### Volume per atom and minimum direct gap for a set of crystals of two elements

This table holds the volume per atom and minimum direct gap that I calculated for 14 crystals of two elements. The calculations were done with rev-vdW-DF2 in VASP 6.6.1. The mean atomic mass is given by the formula and was not part of the calculations.

```
crystal  structure  mean atomic mass (u)  volume per atom (Å³)  minimum direct gap (eV)
HBr         Cmc2_1                    40                21.922                     4.43
CdI2     CdI2 type                   122                35.962                     2.35
P4S5        P2_1/m                    32                22.488                     2.11
HgCl2         R-3m                    90                25.871                     2.02
GeBr4        P-43m                    78                35.064                     1.95
SnO           Pbcm                    67                18.153                     1.90
GeS2        P3_121                    46                22.841                     1.81
IF3         Cmc2_1                    46                17.292                     1.79
ZrS2          R-3m                    52                23.021                     1.49
Te2C          Pa-3                    89                34.613                     1.21
WS3        P-42_1m                    70                30.947                     1.12
In2Te5      Cmc2_1                   124                34.744                     0.82
GeS            R3m                    52                20.444                     0.45
MoSe3         Pnma                    83                25.828                     0.21
```

The largest value of volume per atom in this set, 35.962 Å³, is that of CdI2. The smallest, 17.292 Å³, is that of IF3. In most cases I see a larger volume per atom go along with a higher mean atomic mass. This does not hold for SnO and GeS2. Although SnO has the higher mean atomic mass (67 u against 46 u), its volume per atom of 18.153 Å³ is smaller than that of GeS2, 22.841 Å³. I record a further deviation for HgCl2 relative to GeBr4: the mean atomic mass of HgCl2 (90 u) is higher than that of GeBr4 (78 u), whereas the volume per atom of HgCl2 (25.871 Å³) is smaller than that of GeBr4 (35.064 Å³).